Distance to the site's neighbours, maximum gap near the Fermi level and change in volume per atom for point defects in crystals that contain calcium

The table below lists the distance to the site's neighbours, maximum gap near the Fermi level and change in volume per atom of 9 point defects in crystals that contain calcium, calculated with PBEsol in the unnamed plane-wave code.

| crystal | crystal structure | defect | mean distance to neighbours (Å) | max. gap near the Fermi level (eV) | change in volume (%) |
|---|---|---|---|---|---|
| CaWO4 | I4_1/a | 25% Mg | 2.33 | 3.828 | -3.967 |
| Ca2SnO4 | Pbam | H-doped, cell of 56 atoms | 2.01 | 2.905 | 0.570 |
| Ca2Nb2O7 | Fd-3m | Na-doped, cell of 44 atoms | 2.36 | 2.084 | 0.087 |
| CaTa4O11 | P6_322 | Se-doped, cell of 32 atoms | 2.58 | 2.023 | 2.206 |
| CaTiGeO5 | C2/c | Pb-doped, cell of 32 atoms | 2.04 | 1.945 | 3.449 |
| CaGe2O5 | P-1 | 10% Se | 2.38 | 1.803 | 8.808 |
| CaS | rock salt | 12.5% Bi | 2.99 | 1.019 | 5.774 |
| BaSrCa2Sb2O | I4mm | S-doped, cell of 35 atoms | 2.68 | 0.557 | 2.915 |
| Ca3SiO | Imma | 12.5% S | 2.56 | 0.200 | 4.359 |

Crystals with a larger change in volume per atom tend to have a smaller maximum gap near the Fermi level, although the trend is not strict. Compare CaGe2O5 with 10% Se with S-doped BaSrCa2Sb2O. The change in volume per atom is 8.808 % for CaGe2O5 with 10% Se and 2.915 % for S-doped BaSrCa2Sb2O, so it is larger for CaGe2O5 with 10% Se, yet the maximum gap near the Fermi level of CaGe2O5 with 10% Se, 1.803 eV, is larger than the 0.557 eV of S-doped BaSrCa2Sb2O. The maximum gap near the Fermi level ranges from 0.200 eV for Ca3SiO with 12.5% S to 3.828 eV for CaWO4 with 25% Mg.